# Computed lattice parameter a and maximum zone-centre phonon frequency without LO shift of selected crystals of space group Fmmm that contain tungsten

Calculations with PET-OMAD-S in UPET supplied the lattice parameter a and maximum zone-centre phonon frequency without LO shift shown below for 8 crystals of space group Fmmm that contain tungsten. Unlike the other columns, the mean atomic mass comes from the formula rather than from the calculations.

```
crystal  a (Å)  max. phonon at Γ, no LO shift (cm⁻¹)  mean atomic mass (u)
W2Mo3    3.139                                247.49                 131.1
VW4      3.126                                271.17                 157.3
Mg3W2    3.374                                281.43                  88.1
Al3W2    3.380                                349.35                  89.7
NbW2Si6  4.559                                397.16                  69.9
TaW2Si6  4.558                                402.15                  79.7
W2MoSi6  4.524                                421.63                  70.2
VW2Si6   4.500                                432.82                  65.2
```

In this table the highest maximum zone-centre phonon frequency without LO shift belongs to VW2Si6 (432.82 cm⁻¹) and the lowest to W2Mo3 (247.49 cm⁻¹). There is a general tendency for the mean atomic mass to be lower in crystals with a higher maximum zone-centre phonon frequency without LO shift.

The tendency does not hold for VW4 and W2Mo3. With a maximum zone-centre phonon frequency without LO shift of 271.17 cm⁻¹, VW4 exceeds W2Mo3 (247.49 cm⁻¹), while its mean atomic mass of 157.3 u is higher than the 131.1 u of W2Mo3. Moving one element down its group, as in VW2Si6 432.82 cm⁻¹, NbW2Si6 397.16 cm⁻¹, TaW2Si6 402.15 cm⁻¹, does not change the maximum zone-centre phonon frequency without LO shift in one direction throughout. Among the entries, 4 crystals contain silicon. Their mean maximum zone-centre phonon frequency without LO shift is 413.44 cm⁻¹, while that of the others is 287.36 cm⁻¹.